# Lattice parameter c, density and volume per atom computed for crystals of space group Pnc2 that contain oxygen

Below are calculated values of the lattice parameter c, density and volume per atom for 6 crystals of space group Pnc2 that contain oxygen, obtained with SevenNet-l3i5 in SevenNet 0.13.0.

| crystal | c (Å) | density (g/cm³) | volume per atom (Å³) |
|---|---|---|---|
| LuTaO4 | 5.7927 | 9.2 | 12.68 |
| HfSnO4 | 5.7654 | 8.1 | 12.40 |
| ScTaO4 | 5.7525 | 6.7 | 11.97 |
| TaAlO4 | 5.5192 | 7.2 | 10.40 |
| CsAlSiO4 | 5.3700 | 3.5 | 17.13 |
| TiSiO4 | 5.1795 | 4.3 | 9.09 |

The density and the lattice parameter c broadly rise together: a higher density usually comes with a larger lattice parameter c. A counterexample is TaAlO4, whose density (7.2 g/cm³) is higher than that of ScTaO4 (6.7 g/cm³) but whose lattice parameter c (5.5192 Å) is smaller than the value for ScTaO4 (5.7525 Å). Taken as a group, the 3 crystals that contain tantalum average 7.7 g/cm³ in density, against 5.3 g/cm³ for all other entries.